**Calculated bulk modulus, density and volume per atom for crystals that contain indium**

Below, the bulk modulus, density and volume per atom of 7 crystals that contain indium are shown. These values were obtained from PET-OMAD-S calculations in UPET. The mean atomic mass was not calculated here. It is given by the chemical formula alone.

| crystal | structure | bulk modulus (GPa) | density (g/cm³) | mean atomic mass (u) | volume per atom (Å³) |
|---|---|---|---|---|---|
| In2HgTe4 | I-4 | 22.9 | 6.50 | 134 | 34.331 |
| Ga3InN4 | Cm | 165.3 | 6.37 | 48 | 12.377 |
| YSc3InN5 | Imm2 | 184.8 | 5.62 | 41 | 12.066 |
| AlGa5In2As6N2 | Cm | 75.4 | 5.46 | 68 | 20.575 |
| In3SbP2 | I-4m2 | 54.3 | 5.18 | 88 | 28.219 |
| Sc4AlInN6 | Cm | 202.4 | 5.14 | 34 | 10.928 |
| Ga2InAsP2 | I-4m2 | 68.3 | 4.77 | 65 | 22.672 |

The order by bulk modulus is the exact reverse of the order by volume per atom, without exception. At the top of the range in bulk modulus stands Sc4AlInN6, with 202.4 GPa. At the bottom stands In2HgTe4, with 22.9 GPa. Of these crystals, 4 contain nitrogen. Their mean bulk modulus is 157.0 GPa. For the others, it is 48.5 GPa. It cannot be concluded from calculations of this kind that every crystal listed can be made. Some of them exist only on paper.